Young's modulus and maximum zone-centre phonon frequency without LO shift computed for crystals that contain titanium

Listed below are the Young's modulus and maximum zone-centre phonon frequency without LO shift of 15 crystals that contain titanium, as calculated using PET-OMAD-S and the UPET code.

```
crystal	Young's modulus (GPa)	max. phonon at Γ, no LO shift (cm⁻¹)
Ti2Fe (I4/mcm)	71	289.8
Ti2TaNbRu4 (P4/mmm)	199	291.8
TiSe (WC type)	212	297.2
Ti2AlRu (P4/mmm)	136	327.6
ZrTi2TaSi4 (Cmmm)	118	377.9
Ti3VSi4 (Pmmm)	142	407.0
HfTiVN3 (P-3m1)	366	614.8
TiWN2 (P-6m2)	507	624.4
TiV2N (P4/nmm)	193	636.5
ZrTiVN3 (I4mm)	346	651.8
Hf3Ti5N8 (Pmmm)	388	664.3
TiNb2N3 (Cmcm)	394	695.6
Hf4Ti2CN5 (P-3m1)	362	704.8
Ti3AlC (Pm-3m)	228	711.0
TiSi3O8 (Pmmm)	415	908.0
```

The highest Young's modulus in the table is that of TiWN2, at 507 GPa, whereas Ti2Fe, at 71 GPa, has the lowest. In general, a higher maximum zone-centre phonon frequency without LO shift is accompanied by a higher Young's modulus. Not all crystals follow this pattern. The maximum zone-centre phonon frequency without LO shift is higher for Ti3AlC (711.0 cm⁻¹) than for TiWN2 (624.4 cm⁻¹), whereas the Young's modulus of Ti3AlC (228 GPa) is lower than that of TiWN2 (507 GPa). ZrTi2TaSi4 and Ti2TaNbRu4 likewise do not follow the tendency. With 377.9 cm⁻¹, the maximum zone-centre phonon frequency without LO shift of ZrTi2TaSi4 is higher than the 291.8 cm⁻¹ of Ti2TaNbRu4, but its Young's modulus (118 GPa) is lower than that of Ti2TaNbRu4 (199 GPa). Comparable values of the maximum zone-centre phonon frequency without LO shift (624.4 cm⁻¹ for TiWN2, 636.5 cm⁻¹ for TiV2N) are accompanied by distinctly different values of the Young's modulus (507 GPa and 193 GPa).